Point defects in crystals that contain oxygen: maximum gap near the Fermi level and maximum atomic spin moment

The maximum gap near the Fermi level and maximum atomic spin moment given here for 8 point defects in crystals that contain oxygen were calculated, with PBEsol as the method and VASP as the code.

| crystal | crystal structure | defect | max. gap near the Fermi level (eV) | max. spin moment of an atom (μB) |
|---|---|---|---|---|
| NaNO3 | R-3c | Si-doped, cell of 30 atoms | 3.0 | 0.2 |
| Ni2SiO4 | spinel | 12.5% Ga | 0.6 | 1.5 |
| LiTaO3 | R3c | Sc-doped, cell of 70 atoms | 3.6 | 0.3 |
| SiO2 | P6_322 | 25% Sb | 2.9 | 0.2 |
| SrTiO3 | P4/mmm | 8.33% N, +1% biaxial strain in the (001) plane | 1.2 | 0.4 |
| MnAl2O4 | spinel | O vacancy, cell of 27 atoms | 1.1 | 4.3 |
| MgZnO2 | I-42d | 25% Li, +0.75% biaxial strain in the (001) plane | 2.4 | 0.1 |
| YNbO4 | P2/c | 12.5% N | 2.0 | 0.4 |

As a rule, the maximum gap near the Fermi level tends to be smaller where the maximum atomic spin moment is larger. Against the tendency, the maximum gap near the Fermi level of Sc-doped LiTaO3 is larger than that of MgZnO2 with 25% Li (3.6 eV against 2.4 eV), even though Sc-doped LiTaO3 has the larger maximum atomic spin moment (0.3 μB against 0.1 μB). At the top of the range in maximum gap near the Fermi level sits Sc-doped LiTaO3 with 3.6 eV, and at the bottom Ni2SiO4 with 12.5% Ga with 0.6 eV.